The table contains 7 films with (100) faces together with their minimum direct gap, mean nearest-neighbour distance and electron affinity, which were calculated with r2SCAN+D3(BJ) in the unnamed code.

| crystal | crystal structure | film | minimum direct gap (eV) | mean nearest-neighbour distance (Å) | electron affinity (eV) |
|---|---|---|---|---|---|
| CdSO4(100) | Pmn2_1 | 6.5 Å | 4.023 | 1.600 | 4.288 |
| Ag2HgGeSe4(100) | I-42m | 8.8 Å | 0.711 | 2.445 | 5.158 |
| La4S3N2(100) | Pnnm | 10.2 Å | 1.530 | 2.522 | 3.177 |
| ZnP2(100) | Pna2_1 | 18.4 Å | 1.857 | 2.221 | 3.556 |
| Ga2O3(100) | Pbcn | 11.0 Å | 3.020 | 1.903 | 3.813 |
| ZrHfO4(100) | Pmmn | 8.9 Å | 3.641 | 2.054 | 1.769 |
| LaScO3(100) | Pnma | 8.6 Å | 4.105 | 2.116 | 1.862 |

I found that a larger mean nearest-neighbour distance usually went together with a smaller minimum direct gap. The trend was broken by LaScO3(100) and Ga2O3(100): although the mean nearest-neighbour distance of LaScO3(100) (2.116 Å) was larger than that of Ga2O3(100) (1.903 Å), its minimum direct gap (4.105 eV) was larger than that of Ga2O3(100) (3.020 eV). The largest mean nearest-neighbour distance in the table was found for La4S3N2(100), at 2.522 Å, while the smallest mean nearest-neighbour distance was that of CdSO4(100), at 1.600 Å.